Below are the work function and density of states near the Fermi level of 11 films with (100) faces that contain ruthenium. All values were calculated with r2SCAN in VASP 6.6.1. Before these calculations, the crystal structures were relaxed with PBEsol.

```
crystal,crystal structure,film,work function (eV),DOS within 0.2 eV of the Fermi level (states/eV per atom)
Co5Ru(100),C2/m,6.1 Å,5.102,1.04
Ta7Ru2W5(100),–,"11 Å, Ru at the surface",3.921,0.82
RuP(100),Pnma,11.0 Å,4.992,0.67
CoNiCuRu(100),I-4m2,7.1 Å,4.979,1.46
TaNbRu2(100),P2/m,9.0 Å,4.440,0.51
RuAsN(100),Pmn2_1,7.1 Å,4.428,0.48
RuO2(100),P4_2/mnm,8.9 Å,5.780,0.50
RhRu(100),C2,9.1 Å,4.728,1.18
RuMoGe2(100),P2_1,14.7 Å,4.595,0.67
YRu2Si2(100),I4/mmm,4.1 Å,4.368,0.92
PtRu3(100),Imm2,6.8 Å,4.833,1.23
```

The work function ranged from 3.921 eV for Ta7Ru2W5(100) to 5.780 eV for RuO2(100). We saw no clear link between the density of states near the Fermi level and the work function of these crystals.